## Calculated density of states near the Fermi level, surface energy and work function of films that contain gold

In this experiment the density of states near the Fermi level, surface energy and work function of 11 films that contain gold were computed with PBE, and VASP was used for all runs. The table collects the results.

| crystal | crystal structure | film | DOS within 0.2 eV of the Fermi level (states/eV per atom) | surface energy (J/m²) | work function (eV) |
|---|---|---|---|---|---|
| AuPdSn2(11-20) | P-3m1 | 8.5 Å | 0.64 | 0.777 | 4.41 |
| NiAuSn2(11-20) | P-3m1 | 12.5 Å | 0.60 | 0.840 | 4.45 |
| In2Au(100) | P4/nmm | 7.1 Å | 0.44 | 0.352 | 3.84 |
| InAu2BiSb2(11-20) | R3m | 9.3 Å | 0.40 | 0.375 | 4.28 |
| InAuPdPt(110) | Pmm2 | 9.5 Å | 0.39 | 0.851 | 4.82 |
| YAuSn(10-10) | P6_3mc | 16.3 Å | 0.38 | 1.212 | 4.49 |
| GaAu(001) | Pnma | 6.5 Å | 0.35 | 0.669 | 4.03 |
| Au9HgSn2(100) | C2 | 8.7 Å | 0.31 | 0.412 | 4.47 |
| LiAuSn(10-10) | P6_3/mmc | 16.4 Å | 0.31 | 0.890 | 4.57 |
| AgAu(101) | P4/mmm | 12.0 Å | 0.29 | 0.719 | 4.77 |
| AgAu4(001) | Immm | 22.1 Å | 0.27 | 0.848 | 4.94 |

- Crystals with a larger work function tend to have a higher surface energy as well.
- AgAu4(001) and YAuSn(10-10) go against this tendency: AgAu4(001) has the larger work function (4.94 eV against 4.49 eV), yet its surface energy is lower, 0.848 J/m² against 1.212 J/m².
- A mean surface energy of 0.526 J/m² is found for the 3 crystals that contain indium, compared with 0.796 J/m² for all others.
- The surface energy spans from 0.352 J/m² for In2Au(100) to 1.212 J/m² for YAuSn(10-10).
- With a work function of 4.45 eV for NiAuSn2(11-20) and 4.47 eV for Au9HgSn2(100), the two crystals are almost alike in this respect, yet their surface energy differs markedly, 0.840 J/m² compared with 0.412 J/m².